I calculated the electronic permittivity and minimum optical phonon frequency of 12 crystals of space group Amm2 with PBEsol in VASP 6.6.1, and the table below lists the results.

```
crystal     electronic relative permittivity  min. optical phonon at Γ (cm⁻¹)
TiSi3C4                               10.383                              185
Al2Ga2AsP3                             9.908                               66
TiGeO3                                 6.840                             -175
SrTi2PbO6                              6.776                               29
ScNbPb2O6                              6.303                               46
BaCaTi2O6                              5.479                               94
CsNaTa2O6                              5.471                               48
GeSnO3                                 5.431                             -219
BaHf2PbO6                              5.346                              -29
Sr2ZrTiO6                              4.949                               71
Mg4H7F                                 3.654                              128
Li4TaAlO6                              3.347                              147
```

In these crystals the minimum optical phonon frequency and the electronic permittivity look unrelated. The 9 crystals that contain oxygen have a mean electronic permittivity of 5.549, the others one of 7.982. TiSi3C4 has the highest electronic permittivity in the table (10.383), and Li4TaAlO6 has the lowest electronic permittivity (3.347).

I have written imaginary phonon frequencies as negative values in the table. A structure with any of them is not stable in this form.